We calculated minimum direct gaps for 9 crystals of four elements. The method was PBE0. The program was VASP. The results are listed below. The input structures had been relaxed with PBE. The mean atomic mass is derived from the formula, not from the calculations.

```
crystal             minimum direct gap (eV)  mean atomic mass (u)
TiSnPb2O6 (P4mm)                      4.026                 67.70
Ti2SnPb3O9 (Pm)                       3.876                 65.34
MgZn3Se2S2 (P3m1)                     3.338                 55.31
ZrHfSnO6 (P3m1)                       5.279                 53.82
ZrHfSn2O8 (Cmm2)                      4.854                 52.93
AlInCu2O4 (C2/m)                      3.202                 41.61
TiGe2SnO6 (P4/mmm)                    3.716                 40.78
HfSi4GeN8 (I-4)                       4.432                 33.97
Sc2AlCu3O6 (C2/m)                     4.477                 33.63
```

The minimum direct gap ranges from 3.202 eV for AlInCu2O4 to 5.279 eV for ZrHfSnO6. The mean atomic masses and the minimum direct gaps in this table are not clearly related. The mean minimum direct gap is 4.855 eV for the 3 crystals that contain hafnium. For the remaining crystals it is 3.772 eV.